Below are the gap between filled and empty levels and maximum shift of a host atom for 14 point defects in crystals that contain oxygen. All values are my own calculations, done with PBE in VASP 6.6.1.

```
crystal    crystal structure                                                                              defect  gap between filled and empty levels (eV)  max. shift of a host atom (Å)
GePbO4                  Cmmm                                           O vacancy (4-fold site), cell of 23 atoms                                     0.452                           1.80
TaFeO4                P2_1/c                                                    O interstitial, cell of 37 atoms                                     0.580                           0.74
Ta2O5                   Pbam                                           O vacancy (site 3 of 3), cell of 27 atoms                                     1.081                           0.48
LuAl3O6                   R3                                          Al vacancy (site 1 of 3), cell of 39 atoms                                     0.318                           0.47
LaGa2BiO6                 R3                                          Ga vacancy (site 2 of 2), cell of 29 atoms                                     0.000                           0.46
Al3InO6                   R3                                          Al vacancy (site 2 of 3), cell of 39 atoms                                     0.000                           0.29
ZrTi3O8                   P1                                                   Li interstitial, cell of 25 atoms                                     0.000                           0.24
NiN2O6                  Pa-3                                                        Ni vacancy, cell of 35 atoms                                     0.000                           0.19
MgNiO2                  R-3m                                                        Ni vacancy, cell of 27 atoms                                     0.000                           0.16
ZnO                      R3m            Li interstitial, +1% biaxial strain in the (111) plane, cell of 33 atoms                                     0.000                           0.15
BaZrO3                P4/mmm  O vacancy (site 2 of 2), +1.5% biaxial strain in the (001) plane, cell of 29 atoms                                     0.064                           0.12
MgCr2O4             I4_1/amd                                                        Mg vacancy, cell of 27 atoms                                     0.000                           0.10
ZrO2                  P2_1/c                                           O vacancy (3-fold site), cell of 23 atoms                                     0.645                           0.09
TaNbB2O8               I-4m2                                                 Nb-on-Ta antisite, cell of 48 atoms                                     2.790                           0.00
```

Of all entries, the O vacancy in GePbO4 comes out with the largest maximum shift of a host atom (1.80 Å). The smallest maximum shift of a host atom is that of the Nb-on-Ta antisite in TaNbB2O8, at 0.00 Å. Set side by side, the maximum shifts of a host atom and gaps between filled and empty levels of these crystals show no clear pattern.